We calculated the maximum shift of a host atom and defect formation energy of 8 point defects in crystals that contain phosphorus with PET-OMAD-S, running UPET, and the values are set out in the table below.

\begin{tabular}{lrrrr}
\hline
crystal & crystal structure & defect & max. shift of a host atom (Å) & defect formation energy (eV) \\
\hline
GaInP2 & R3m & Li interstitial, cell of 29 atoms & 0.066 & -0.8 \\
In4Sb3P & P-4m2 & Sb-on-P antisite, cell of 32 atoms & 0.194 & 0.1 \\
Bi4P2Te5Se & P3m1 & Bi vacancy (site 1 of 4), cell of 35 atoms & 0.169 & 1.4 \\
In4SbAsP2 & Pmm2 & P-on-In antisite (next to 1 As, 2 P and 1 Sb), cell of 32 atoms & 0.245 & 1.7 \\
Ga2PN & P3m1 & Ga-on-P antisite, cell of 36 atoms & 0.194 & 1.8 \\
GaIn3P4 & Amm2 & P-on-Ga antisite, cell of 32 atoms & 0.124 & 2.2 \\
BaPtP & P2\_13 & P vacancy, cell of 23 atoms & 0.337 & 2.8 \\
Al2PN & R-3m & N vacancy, cell of 27 atoms & 0.088 & 3.3 \\
\hline
\end{tabular}

The values of the defect formation energy were scattered without a clear pattern when set against the maximum shift of a host atom. The highest defect formation energy in the table was that of the N vacancy in Al2PN, 3.3 eV, and the lowest was that of the Li interstitial in GaInP2, -0.8 eV. The mean defect formation energy was 0.8 eV for the 4 crystals that contain indium and 2.3 eV for the others. Each defect was neutral, and its energy was taken relative to the pure elements with which atoms were exchanged.